# Minimum direct gap, volume per atom and density across crystals of two elements

This table covers 8 crystals of two elements. Their minimum direct gap, volume per atom and density were calculated in VASP at the LDA+U level.

| crystal | structure | minimum direct gap (eV) | volume per atom (Å³) | density (g/cm³) |
|---|---|---|---|---|
| TiO2 | fluorite | 2.3 | 9.2 | 4.815 |
| TiO2 | I4_1/amd | 2.9 | 11.4 | 3.866 |
| In2O3 | P-3m1 | 0.9 | 12.0 | 7.700 |
| La2O3 | P-3m1 | 3.8 | 15.6 | 6.957 |
| TiO2 | P3_121 | 3.9 | 20.2 | 2.190 |
| FeSe2 | Pnnm | 1.4 | 15.9 | 7.463 |
| MgO | rock salt | 5.0 | 9.0 | 3.715 |
| Y2O3 | P-3m1 | 4.7 | 12.9 | 5.812 |

Of all entries, In2O3 has the highest density, at 7.700 g/cm³, and TiO2 (P3_121) the lowest, at 2.190 g/cm³. On the whole, entries whose density is higher show a smaller minimum direct gap. Compare La2O3 and TiO2 (fluorite): La2O3 has the higher density, 6.957 g/cm³ against 4.815 g/cm³, yet its minimum direct gap of 3.8 eV is larger than the 2.3 eV found for TiO2 (fluorite). Taken as a group, the 3 crystals that contain titanium have a mean density of 3.624 g/cm³, while the others have one of 6.329 g/cm³.